Computed values of change in volume per atom, distance to the site's neighbours and density of states near the Fermi level for point defects in crystals that contain platinum

The following table holds calculated change in volume per atom, distance to the site's neighbours and density of states near the Fermi level for 7 point defects in crystals that contain platinum. The calculations used PBEsol and were run in Quantum ESPRESSO.

| crystal | crystal structure | defect | change in volume (%) | mean distance to neighbours (Å) | DOS within 0.4 eV of the Fermi level (states/eV per atom) |
|---|---|---|---|---|---|
| Ti2Ga2PtRh | P-6m2 | 25% Nb | 0.9 | 2.83 | 0.55 |
| InPt3 | Cu3Au type | Cd-doped, cell of 32 atoms | -0.1 | 2.82 | 0.69 |
| PtSb2 | Pa-3 | 12.5% Pb | 1.5 | 2.79 | 0.36 |
| CuAgPt | P3m1 | 25% Au | 1.5 | 2.77 | 0.40 |
| Al2Cu4Pt | R3m | 6.25% Cd | 2.3 | 2.72 | 0.34 |
| FeNiPt | P3m1 | 25% Cu | -3.1 | 2.61 | 0.93 |
| Co2NiPt | Pmmm | 25% Zn | -1.5 | 2.56 | 1.14 |

The change in volume per atom and the density of states near the Fermi level mostly move in opposite directions: crystals with a larger change in volume per atom usually show a lower density of states near the Fermi level. Co2NiPt with 25% Zn and FeNiPt with 25% Cu go against this tendency: Co2NiPt with 25% Zn has the larger change in volume per atom of the two (-1.5 % against -3.1 %), yet its density of states near the Fermi level, 1.14 states/eV per atom, is higher than that of FeNiPt with 25% Cu, 0.93 states/eV per atom.